### Calculated band gaps of crystals that contain strontium

For this exercise I calculated the band gaps of 13 crystals that contain strontium with revPBE, running FLEUR MaX-R8.1, and collected the results in the table below. I took crystal structures that had already been relaxed with PBE. Only the mean atomic mass is not a calculated result here. The formula determines it.

```
crystal,structure,mean atomic mass (u),band gap (eV)
SrSi2,CdI2 type,47.93,0.000
Sr2TiRuO6,I4/m,42.02,0.000
SrAgOF,P4/nmm,57.62,0.430
Sr2TaAlO6,P4/mmm,47.92,1.183
SrTiO3,P4mm,36.70,1.888
SrMoGeO6,P312,39.13,1.946
SrTiO3,Amm2,36.70,2.061
SrCaTi2O6,Cmcm,31.94,2.084
Ba3SrO4,Pm-3m,70.45,2.314
Sr2ZrSnO6,Amm2,48.12,2.418
Sr2HfTiO6,I4/m,49.76,2.734
BaSrHf2O6,Fm-3m,67.79,3.745
SrF2,fluorite,41.87,7.073
```

The mean atomic mass of Sr2TiRuO6 (42.02 u) is close to that of SrF2 (41.87 u). Their band gaps, 0.000 eV and 7.073 eV, differ clearly. The mean atomic mass and band gap columns show no clear relation to each other.

As is usual for revPBE, the calculated band gaps tend to be smaller than the measured ones.